### Table of defect formation energy, outward shift of the neighbours and maximum shift of a host atom for oxygen vacancies

What follows are calculated defect formation energy, outward shift of the neighbours and maximum shift of a host atom for 11 oxygen vacancies. I did the calculations in VASP 6.6.1 at the r2SCAN level.

| crystal | crystal structure | defect | defect formation energy (eV) | mean outward shift of neighbours (Å) | max. shift of a host atom (Å) |
|---|---|---|---|---|---|
| BaO | rock salt | O vacancy, cell of 31 atoms | 0.637 | 0.12 | 0.117 |
| Zn2SnO4 | spinel | O vacancy, cell of 27 atoms | 3.005 | 0.05 | 0.222 |
| HfWO5 | C2/m | O vacancy (next to 2 Hf and 1 W), cell of 27 atoms | 5.517 | 0.04 | 0.305 |
| Si3SnO8 | Cmmm | O vacancy (next to 3 Si), cell of 23 atoms | 6.718 | 0.00 | 0.141 |
| NbAlO4 | P2_12_12 | O vacancy (next to 1 Al and 2 Nb), cell of 23 atoms | 6.687 | 0.00 | 0.212 |
| Zr3TiO8 | I-42m | O vacancy (3-fold site), cell of 23 atoms | 6.164 | -0.02 | 0.200 |
| ScBiSO2 | P-6m2 | O vacancy (4-fold site), cell of 29 atoms | 3.695 | -0.05 | 0.117 |
| NaSbO2 | C2/c | O vacancy, cell of 31 atoms | 3.967 | -0.06 | 0.300 |
| OsO2 | rutile | O vacancy, cell of 23 atoms | 4.692 | -0.07 | 0.080 |
| Zr3SiO8 | P-43m | O vacancy (4-fold site), cell of 47 atoms | 6.464 | -0.17 | 0.170 |
| LaP3O9 | C222_1 | O vacancy (site 1 of 5), cell of 25 atoms | 4.278 | -0.33 | 0.573 |

In this table, defect formation energy does not follow outward shift of the neighbours in any consistent direction. Of all the crystals here, the O vacancy in Si3SnO8 has the highest defect formation energy, 6.718 eV, and the O vacancy in BaO the lowest defect formation energy, 0.637 eV.